Using VASP with PBE+D3(BJ), the band gaps of 14 crystals that contain oxygen were calculated, and they are listed in the following table. The crystal structures had been relaxed with PBE before these calculations. The column for mean atomic mass follows from the formula of each crystal and does not depend on the calculations.

```json
[
  {"crystal": "AlGaGeO5 (Pc)", "band gap (eV)": 2.9, "mean atomic mass (u)": 31.2},
  {"crystal": "Ca3ZnCu2O6 (P2/m)", "band gap (eV)": 0.0, "mean atomic mass (u)": 34.1},
  {"crystal": "Cu7AuO4 (C2/m)", "band gap (eV)": 0.3, "mean atomic mass (u)": 58.8},
  {"crystal": "AlBiO3 (R-3c)", "band gap (eV)": 2.5, "mean atomic mass (u)": 56.8},
  {"crystal": "MgO (rock salt)", "band gap (eV)": 4.4, "mean atomic mass (u)": 20.2},
  {"crystal": "AlInCu2O4 (P3m1)", "band gap (eV)": 0.0, "mean atomic mass (u)": 41.6},
  {"crystal": "AlGaO3 (R-3c)", "band gap (eV)": 2.8, "mean atomic mass (u)": 28.9},
  {"crystal": "CuO (P4_2/mmc)", "band gap (eV)": 0.0, "mean atomic mass (u)": 39.8},
  {"crystal": "SrCuO2 (Cmcm)", "band gap (eV)": 0.0, "mean atomic mass (u)": 45.8},
  {"crystal": "BaHgSeO (Pm)", "band gap (eV)": 0.0, "mean atomic mass (u)": 108.2},
  {"crystal": "RbPH2O4 (P2_1/m)", "band gap (eV)": 5.0, "mean atomic mass (u)": 22.8},
  {"crystal": "MgZn2O3 (P6_3mc)", "band gap (eV)": 1.3, "mean atomic mass (u)": 33.8},
  {"crystal": "Al2Ga2SiGeO10 (P1)", "band gap (eV)": 3.3, "mean atomic mass (u)": 28.4},
  {"crystal": "CsNa2BO3 (Pmmn)", "band gap (eV)": 3.3, "mean atomic mass (u)": 34.0}
]
```

Crystals with a larger band gap mostly have a lower mean atomic mass. An exception is AlBiO3, whose band gap of 2.5 eV is larger than that of Ca3ZnCu2O6 (0.0 eV), while its mean atomic mass, 56.8 u, is higher than that of Ca3ZnCu2O6, 34.1 u. Another exception is found for Cu7AuO4. With 0.3 eV, its band gap is larger than the 0.0 eV of AlInCu2O4, but its mean atomic mass (58.8 u) is higher than that of AlInCu2O4 (41.6 u). The 5 crystals that contain copper have a mean band gap of 0.1 eV, while the others have one of 2.8 eV.